Below are 13 point defects in crystals that contain nickel. For each one the table gives the distance to the site's neighbours and density of states near the Fermi level, as calculated with r2SCAN in VASP 6.6.1.

| crystal | crystal structure | defect | mean distance to neighbours (Å) | DOS within 0.4 eV of the Fermi level (states/eV per atom) |
|---|---|---|---|---|
| Co2NiS4 | spinel | Fe-doped, cell of 28 atoms | 2.120 | 0.57 |
| MnNiSb | half-Heusler | 25% Ge | 2.460 | 0.34 |
| Al3NiPtRh | P4mm | Ge-doped, cell of 24 atoms | 2.796 | 0.39 |
| NiPt3Si4 | Pm | 25% As | 2.655 | 0.31 |
| NiSbS | P2_13 | As-doped, cell of 24 atoms | 2.419 | 0.46 |
| Ni4Si3Ge | Pmm2 | 8.33% As | 2.534 | 0.33 |
| MnAl2Ni3 | P4/mmm | Ga-doped, cell of 24 atoms | 2.599 | 0.46 |
| CoNi3Si8 | I4/mmm | Sn-doped, cell of 24 atoms | 2.446 | 0.18 |
| Ni2B | I4/mcm | Pt-doped, cell of 24 atoms | 2.520 | 0.61 |
| Al6Ni2CuPt | P3m1 | Sn-doped, cell of 30 atoms | 2.545 | 0.20 |
| ScNi2 | cubic Laves | Ti-doped, cell of 24 atoms | 2.833 | 0.80 |
| AlNi | CsCl type | 6.25% Zn | 2.499 | 0.44 |
| KNi2Sb2P2 | Immm | 12.5% Al | 2.367 | 0.36 |

For density of states near the Fermi level, the extremes are Ti-doped ScNi2 (0.80 states/eV per atom), with the highest value, and Sn-doped CoNi3Si8 (0.18 states/eV per atom), with the lowest value. There is no obvious link between distance to the site's neighbours and density of states near the Fermi level among these crystals. The distance to the site's neighbours of Ni4Si3Ge with 8.33% As is 2.534 Å, almost the same as the 2.520 Å of Pt-doped Ni2B. Their density of states near the Fermi level values are clearly apart, though, at 0.33 states/eV per atom and 0.61 states/eV per atom.